The table below lists the densities of states at the Fermi level of 6 crystals that contain silicon, as I calculated them with r2SCAN+rVV10 in the unnamed plane-wave code. For the structures I relied on a prior relaxation with PBEsol. No calculation was needed for the mean atomic mass, since the formula fixes it.

| crystal | mean atomic mass (u) | DOS at the Fermi level (states/eV per atom) |
|---|---|---|
| PdPtSiGe (Pmn2_1) | 101 | 0.268 |
| SiGe2Pb (P3m1) | 95 | 0.100 |
| CoPtSiGe (Pmn2_1) | 89 | 0.158 |
| NiPtSiGe (Pmn2_1) | 89 | 0.285 |
| CoPd3Si4 (Pm) | 61 | 0.247 |
| NiPdSi2 (P2_1) | 55 | 0.245 |

Sorting the crystals by density of states at the Fermi level does not bring their mean atomic mass into any recognisable order. The density of states at the Fermi level of NiPtSiGe, 0.285 states/eV per atom, is the highest in the table, and that of SiGe2Pb, 0.100 states/eV per atom, is the lowest. A mean density of states at the Fermi level of 0.253 states/eV per atom is found for the 3 crystals that contain palladium, against 0.181 states/eV per atom for the remaining ones.